The table below lists the minimum optical phonon frequency, formation energy and maximum zone-centre phonon frequency without LO shift of 10 crystals that contain niobium, as calculated with MACE-MPA-0 in MACE 0.3.16.

\begin{tabular}{lrrr}
\hline
crystal & min. optical phonon at Γ (cm⁻¹) & formation energy (eV/atom) & max. phonon at Γ, no LO shift (cm⁻¹) \\
\hline
Li2NbSbO6 (Amm2) & 37.95 & -2.0769 & 854.2 \\
TaNbMo2P4 (Amm2) & 100.64 & -0.7771 & 262.0 \\
Ta2NbC3 (I4/mmm) & 113.01 & -0.6095 & 608.1 \\
ZrHfNb2O8 (P2) & 70.92 & -3.0527 & 634.4 \\
K2NbSbO6 (P4/mmm) & -146.38 & -2.1264 & 744.8 \\
NaLiNb2O6 (R32) & -204.01 & -2.5738 & 878.7 \\
YNbO4 (P-4m2) & -182.67 & -3.0360 & 630.4 \\
TaNb3As2P2 (Cm) & 108.64 & -0.7781 & 308.1 \\
K2NbBiO6 (R3) & 95.38 & -1.9392 & 646.3 \\
TaNb6 (I4/mmm) & 24.28 & -0.0005 & 208.0 \\
\hline
\end{tabular}

At the upper end of the maximum zone-centre phonon frequency without LO shift values stands NaLiNb2O6, with 878.7 cm⁻¹. At the lower end stands TaNb6, with 208.0 cm⁻¹. Taken as a whole, the data suggest that a higher formation energy is usually accompanied by a lower maximum zone-centre phonon frequency without LO shift. The tendency does not hold for Li2NbSbO6 and ZrHfNb2O8. With a formation energy of -2.0769 eV/atom, Li2NbSbO6 exceeds ZrHfNb2O8 (-3.0527 eV/atom) in this respect, but its maximum zone-centre phonon frequency without LO shift of 854.2 cm⁻¹ is higher than that of ZrHfNb2O8, which is 634.4 cm⁻¹. Another case of this kind concerns K2NbSbO6 and YNbO4. The formation energy of K2NbSbO6 is higher, at -2.1264 eV/atom as opposed to -3.0360 eV/atom, while its maximum zone-centre phonon frequency without LO shift is higher, with 744.8 cm⁻¹ for K2NbSbO6 and 630.4 cm⁻¹ for YNbO4. Where a phonon frequency in the table is negative, it should be read as imaginary. An imaginary frequency means that the structure, as given, is not stable.